## Maximum atomic spin moment and gap between filled and empty levels of point defects in crystals that contain magnesium

The table lists maximum atomic spin moment and gap between filled and empty levels for 12 point defects in crystals that contain magnesium, all calculated with HSE06 in VASP. All structures come from an earlier relaxation with r2SCAN, a different method.

| crystal | crystal structure | defect | max. spin moment of an atom (μB) | gap between filled and empty levels (eV) |
|---|---|---|---|---|
| MgO2 | Pa-3 | 6.25% B | 0.108 | 0.000 |
| MgCN2 | P6_3/mmc | 12.5% B | 0.265 | 0.000 |
| Mg4SiSnO8 | F-43m | 12.5% P | 0.383 | 0.000 |
| MgGeP2 | I-42d | Bi-doped, cell of 40 atoms | 0.199 | 0.216 |
| MgZnCd2S4 | P3m1 | Zn vacancy, cell of 31 atoms | 0.384 | 0.635 |
| MgZn5O6 | C222 | Zn vacancy (site 3 of 3), cell of 23 atoms | 0.423 | 0.767 |
| Mg3BN3 | P4/mmm | B interstitial, cell of 57 atoms | 0.071 | 1.004 |
| MgMoO4 | P2/c | Ag-doped, cell of 24 atoms | 0.536 | 1.040 |
| MgZnO2 | P3m1 | Ni-doped, cell of 36 atoms | 1.716 | 2.152 |
| MgO | rock salt | Au-doped, cell of 32 atoms | 0.541 | 2.167 |
| Mg3CdO4 | P-4m2 | Cu-doped, cell of 32 atoms | 0.759 | 2.925 |
| MgSnO3 | R-3 | Cu-doped, cell of 40 atoms | 0.806 | 3.204 |

- A tendency is clear: where the gap between filled and empty levels is larger, the maximum atomic spin moment is mostly larger too.
- The B interstitial in Mg3BN3 runs against this: its gap between filled and empty levels is larger than that of Mg4SiSnO8 with 12.5% P (1.004 eV against 0.000 eV), yet its maximum atomic spin moment, 0.071 μB, is smaller than the 0.383 μB of Mg4SiSnO8 with 12.5% P.
- Looking at the maximum atomic spin moment alone, the range runs from 0.071 μB for the B interstitial in Mg3BN3 to 1.716 μB for Ni-doped MgZnO2.